The band gap, electron affinity and ionisation energy of films that contain germanium

This table covers 8 films that contain germanium. The band gap, electron affinity and ionisation energy shown for each were computed with PBE, and the runs were done in VASP.

```
crystal        crystal structure              film  band gap (eV)  electron affinity (eV)  ionisation energy (eV)
SiGeO4(010)                   Cc             8.9 Å          1.341                     5.5                   6.855
SiGeSn2(110)                C2/m   6.1 Å, H-capped          1.564                     3.6                   5.135
Si5Ge(100)                 I-4m2   3.9 Å, H-capped          2.096                     3.0                   5.092
Si3Ge5C2(010)                 Cm             7.3 Å          0.331                     4.5                   4.811
SiGe4(001)                  C2/m  11.0 Å, H-capped          1.167                     3.6                   4.762
SiGe5(100)                  Imm2   6.1 Å, H-capped          1.257                     3.4                   4.681
TiGe(0001)              P6_3/mmc             7.6 Å          0.177                     4.4                   4.593
Si4GeSn(010)                Imm2   8.1 Å, H-capped          0.894                     3.6                   4.513
```

- The band gap and the ionisation energy tend to move in the same direction here, so crystals with a larger band gap generally have a higher ionisation energy.
- One exception is Si5Ge(100), with a band gap of 2.096 eV and an ionisation energy of 5.092 eV, compared with SiGeO4(010), with a band gap of 1.341 eV and an ionisation energy of 6.855 eV. Its band gap is larger, but its ionisation energy is lower.
- In this table, Si5Ge(100) has the largest band gap, at 2.096 eV, and TiGe(0001) the smallest, at 0.177 eV.